# Table: minimum direct gaps for crystals that contain magnesium

The table below lists the minimum direct gaps of 7 crystals that contain magnesium, which I calculated with PBE in GPAW 26.7.0. The geometries used here come from an earlier relaxation with PBEsol, which is a different method. Unlike the other values, the mean atomic mass follows from the chemical formula and not from the calculations.

```
crystal      structure  minimum direct gap (eV)  mean atomic mass (u)
Ca3MgO4         P4/mmm                     3.89                  26.1
MgTaNbO6        P4_2nm                     2.42                  43.8
MgZnO2           I-42d                     2.05                  30.4
MgZnHgS3          P3m1                     1.02                  64.4
MgGa3InCdO8        R3m                     1.99                  42.0
MgCdSeS           P3m1                     1.73                  61.9
MgCd3Sn4O8        P3m1                     0.97                  60.3
```

Of the crystals in the table, Ca3MgO4 has the largest minimum direct gap (3.89 eV) and MgCd3Sn4O8 the smallest (0.97 eV). As a rough rule, the higher the mean atomic mass, the smaller the minimum direct gap, with some exceptions. Compare MgTaNbO6 and MgZnO2. The mean atomic mass is 43.8 u for MgTaNbO6 and 30.4 u for MgZnO2, the minimum direct gap 2.42 eV and 2.05 eV. Here the crystal with the higher mean atomic mass has the larger minimum direct gap, contrary to the trend.

I should add that calculations of this kind cannot show whether every crystal here can be made. Some exist only on paper.